## Computed densities of states near the Fermi level of crystals of space group Pnma

This file holds densities of states near the Fermi level for 7 crystals of space group Pnma. The values come from LDA calculations run in SIESTA. The crystal structures were relaxed with PBEsol before these calculations. Note on mean atomic mass: it is derived from the formula alone.

| crystal | mean atomic mass (u) | DOS within 0.2 eV of the Fermi level (states/eV per atom) |
|---|---|---|
| FeB | 33 | 0.8 |
| CrP | 41 | 0.8 |
| CoP | 45 | 0.5 |
| ZrSi | 60 | 0.3 |
| YNi | 74 | 0.7 |
| ZrNi | 75 | 0.7 |
| PtGe | 134 | 0.2 |

The table shows a trend. Where the density of states near the Fermi level is higher, the mean atomic mass is mostly lower. One exception is ZrNi. It has a higher density of states near the Fermi level than ZrSi (0.7 states/eV per atom against 0.3 states/eV per atom), but its mean atomic mass is higher (75 u against 60 u).